Mean nearest-neighbour distance and density in a set of crystals that contain germanium

The table lists the mean nearest-neighbour distance and density of 19 crystals that contain germanium. All values were calculated with PET-MAD-S 1.6 in UPET.

| crystal | mean nearest-neighbour distance (Å) | density (g/cm³) |
|---|---|---|
| Si4GeSnPbC5 (Pm) | 1.9652 | 5.651 |
| InGeSbTe4 (I-4m2) | 2.9821 | 6.284 |
| GeBiSbTe4 (C2/m) | 3.0018 | 7.053 |
| Si10GeC (Cm) | 2.2082 | 2.720 |
| SiGe5P8 (Pm) | 2.3017 | 3.307 |
| Si7Ge (Cmm2) | 2.3551 | 2.583 |
| Ca3SiGe5 (R3) | 2.6649 | 4.163 |
| GeSnO4 (Pmmm) | 1.9461 | 6.555 |
| NiPd2RuGe2 (P-4m2) | 2.4152 | 9.939 |
| TiMoSi2Ge2 (C2) | 2.5633 | 6.662 |
| Ge3Sb2Te3Se2S (Cm) | 2.6365 | 5.367 |
| Si3GeC4 (Amm2) | 1.8952 | 3.961 |
| Zn2GeSnAs4 (I-4) | 2.4720 | 5.392 |
| InPd2Ge (C222) | 2.6146 | 9.587 |
| Ba6GeTeN2 (P-6m2) | 2.8803 | 5.380 |
| Si4Ge (Imma) | 2.3655 | 2.977 |
| PdPt7Si7Ge (Pm) | 2.4358 | 11.832 |
| GeO2 (Pbcn) | 1.8678 | 6.342 |
| ZrGeO4 (Cmmm) | 1.9307 | 5.692 |

No clear link between the density and the mean nearest-neighbour distance appears in this table. The density ranges from 2.583 g/cm³ for Si7Ge to 11.832 g/cm³ for PdPt7Si7Ge.

Of the crystals in the table, 3 contain palladium. For these, the density averages 10.453 g/cm³. For the rest, it averages 5.006 g/cm³. InGeSbTe4 and GeO2 have nearly the same density, 6.284 g/cm³ and 6.342 g/cm³. Their mean nearest-neighbour distance differs clearly, with 2.9821 Å against 1.8678 Å.